# Minimum direct gaps computed for crystals that contain oxygen

The table lists minimum direct gaps for 9 crystals that contain oxygen, calculated with rev-vdW-DF2 in CP2K 2026.2. The crystal structures had been relaxed with PBEsol before these calculations. The mean atomic mass requires no calculation, only the formula.

| crystal | mean atomic mass (u) | minimum direct gap (eV) |
|---|---|---|
| Li2ScRhO4 (P-3m1) | 28.22 | 1.292 |
| Sc2ZnO4 (spinel) | 31.33 | 3.057 |
| YAlO3 (R-3c) | 32.78 | 5.180 |
| AlInO3 (P6_3/mmc) | 37.96 | 2.640 |
| LuPO4 (I4_1/amd) | 44.99 | 5.995 |
| NaTaO3 (R3c) | 50.39 | 2.836 |
| YTaO4 (P-4m2) | 55.64 | 2.857 |
| LaTa3O9 (C2/m) | 63.52 | 2.474 |
| TaNO (C2/m) | 70.32 | 2.521 |

Across the table, mean atomic mass and minimum direct gap vary without a clear relation. The minimum direct gap is largest for LuPO4 (5.995 eV) and smallest for Li2ScRhO4 (1.292 eV).